Elastic constant C11 and elastic constant C12 in crystals that contain sulfur

Below you find the elastic constant C11 and elastic constant C12 of 7 crystals that contain sulfur. None of these values were measured. They were calculated with PET-OMat-S+D3(BJ) in UPET 0.3.1.

```
crystal            C11 (GPa)  C12 (GPa)
LiBS2 (I-42d)            142       36.5
Zr3SnSe7S (P3m1)         108       25.9
AgBS2 (I-42d)            144       92.9
ZnSnS3 (P3m1)             82        5.6
Al2S3 (P-3m1)            164       47.3
Ga8Te2SeS5 (P3m1)         89       23.4
HfSnS4 (P3m1)            138       36.5
```

Let us start with the elastic constant C11. Al2S3 has the highest elastic constant C11 in the table, at 164 GPa. ZnSnS3 has the lowest, at 82 GPa. The elastic constant C12 and the elastic constant C11 tend to move together. Where the elastic constant C12 is higher, the elastic constant C11 is usually higher too. A few crystals may not follow this. Here is one exception. The elastic constant C12 of AgBS2 is 92.9 GPa, and that of Al2S3 is 47.3 GPa. So AgBS2 has the higher elastic constant C12. But the elastic constant C11 of AgBS2 is lower: 144 GPa, compared with 164 GPa for Al2S3.